The table below lists the density, Poisson's ratio and Young's modulus of 13 crystals that contain selenium, calculated with LDA in SIESTA.

\begin{tabular}{lrrrr}
\hline
crystal & structure & density (g/cm³) & Poisson's ratio & Young's modulus (GPa) \\
\hline
YSe & zinc blende & 4.53 & 0.4525 & 17 \\
InAgTeSe & I2\_12\_12\_1 & 6.08 & 0.3856 & 38 \\
NaAuSe & P6\_3/mmc & 7.70 & 0.3662 & 39 \\
Cd3Te2Se & Imm2 & 5.96 & 0.3651 & 40 \\
MgCd2Se3 & P3m1 & 5.07 & 0.3861 & 41 \\
ZnCd3Se4 & P-43m & 5.72 & 0.3736 & 48 \\
NaLiSe & P4/nmm & 2.91 & 0.2368 & 51 \\
RuSe2 & P6\_3/mmc & 7.46 & 0.3666 & 51 \\
SnSe & NiAs type & 6.17 & 0.3216 & 57 \\
GeSnSe2S2 & P3m1 & 5.36 & 0.2990 & 60 \\
ZrTeSe & P3m1 & 6.27 & 0.2184 & 63 \\
SiSeS & P3m1 & 4.05 & 0.2152 & 79 \\
Re2SeS3 & P3m1 & 8.93 & 0.2292 & 92 \\
\hline
\end{tabular}

Ordering the crystals by Poisson's ratio shows that the Young's modulus mostly runs the other way. Those with a higher Poisson's ratio usually have a lower Young's modulus. Against this tendency, MgCd2Se3 has a higher Poisson's ratio than NaAuSe (0.3861 and 0.3662) but a higher Young's modulus (41 GPa and 39 GPa). Another case of this kind concerns ZnCd3Se4 and Cd3Te2Se. The Poisson's ratio of ZnCd3Se4, at 0.3736, is higher than the 0.3651 found for Cd3Te2Se. Nevertheless, its Young's modulus is higher, with 48 GPa compared with 40 GPa. A comparison of group means shows that the 3 crystals that contain sulfur average 77 GPa in Young's modulus, and the others 44 GPa.